Comparing mean nearest-neighbour distance and density in crystals of two elements

The table below collects the mean nearest-neighbour distance and density for 7 crystals of two elements, computed with Vashishta in LAMMPS 22 Jul 2025. Unlike the other columns, the mean atomic mass follows from the formula alone.

```
crystal,structure,mean nearest-neighbour distance (Å),density (g/cm³),mean atomic mass (u)
SiO2,C222_1,1.595,2.3,20.0
SiO2,I4/mmm,1.604,1.9,20.0
SiO2,P3_121,1.596,2.6,20.0
SiC,zinc blende,1.887,3.2,20.0
SiC,R3m,1.885,3.2,20.0
SiC,P6_3mc,1.882,3.2,20.0
InP,zinc blende,2.541,4.8,72.9
```

On the whole, mean nearest-neighbour distance and density go up together, in the sense that crystals whose mean nearest-neighbour distance is larger mostly have a higher density. Take SiO2 (I4/mmm) and SiO2 (C222_1), though. The mean nearest-neighbour distance of SiO2 (I4/mmm) is larger, 1.604 Å to 1.595 Å, but its density, at 1.9 g/cm³, is lower than the 2.3 g/cm³ of SiO2 (C222_1). Of all the crystals here, InP gives the largest mean nearest-neighbour distance, 2.541 Å, and SiO2 (C222_1) the smallest mean nearest-neighbour distance, 1.595 Å.